### Work function, mean nearest-neighbour distance and density of states near the Fermi level of films with (10-11) faces, calculated values

Here are the calculated work function, mean nearest-neighbour distance and density of states near the Fermi level for 17 films with (10-11) faces, obtained with r2SCAN in the unnamed plane-wave code.

\begin{tabular}{lrrrrr}
\hline
crystal & crystal structure & film & work function (eV) & mean nearest-neighbour distance (Å) & DOS within 0.2 eV of the Fermi level (states/eV per atom) \\
\hline
AlB2(10-11) & P6/mmm & 6.1 Å & 4.55 & 1.88 & 0.270 \\
TiB2(10-11) & P6/mmm & 12.1 Å & 4.55 & 1.93 & 0.235 \\
YZr3(10-11) & – & 10 Å, Y at the surface & 3.42 & 3.13 & 1.127 \\
NbB2(10-11) & P6/mmm & 16.6 Å & 4.36 & 1.98 & 0.266 \\
Ag(10-11) & P6\_3/mmc & 11.4 Å & 4.32 & 2.85 & 0.289 \\
Zr3Hf(10-11) & – & 10 Å, Hf at the surface & 3.86 & 3.07 & 1.313 \\
Zr3O2(10-11) & – & 12 Å, Zr at the surface & 2.91 & 2.19 & 0.489 \\
Ta6Al7(10-11) & R-3m & 8.7 Å & 3.99 & 2.65 & 0.577 \\
Ti8Ni2O5(10-11) & – & 11 Å, Ni at the surface & 4.24 & 2.05 & 0.630 \\
MgB2(10-11) & P6/mmm & 12.7 Å & 3.53 & 1.95 & 0.222 \\
Zr13Sn2O10(10-11) & – & 12 Å, Sn at the surface & 3.69 & 2.18 & 0.269 \\
Ir3W(10-11) & P6\_3/mmc & 16.1 Å & 4.88 & 2.66 & 0.690 \\
Ti2O(10-11) & CdI2 type & 11.4 Å & 3.48 & 2.09 & 0.530 \\
Ta6V7(10-11) & R-3m & 8.5 Å & 4.05 & 2.58 & 1.145 \\
ZrB2(10-11) & P6/mmm & 8.6 Å & 4.17 & 2.01 & 0.225 \\
BaSi2(10-11) & P6/mmm & 17.3 Å & 3.07 & 2.70 & 0.338 \\
Ti3Sn(10-11) & P6\_3/mmc & 3.4 Å & 3.78 & 2.65 & 1.464 \\
\hline
\end{tabular}

The density of states near the Fermi level is highest for Ti3Sn(10-11) (1.464 states/eV per atom) and lowest for MgB2(10-11) (0.222 states/eV per atom). On the whole, the mean nearest-neighbour distance is larger where the density of states near the Fermi level is higher. Ti8Ni2O5(10-11) and Ag(10-11) go against this. The density of states near the Fermi level of Ti8Ni2O5(10-11) is higher (0.630 states/eV per atom against 0.289 states/eV per atom), but its mean nearest-neighbour distance is smaller (2.05 Å against 2.85 Å).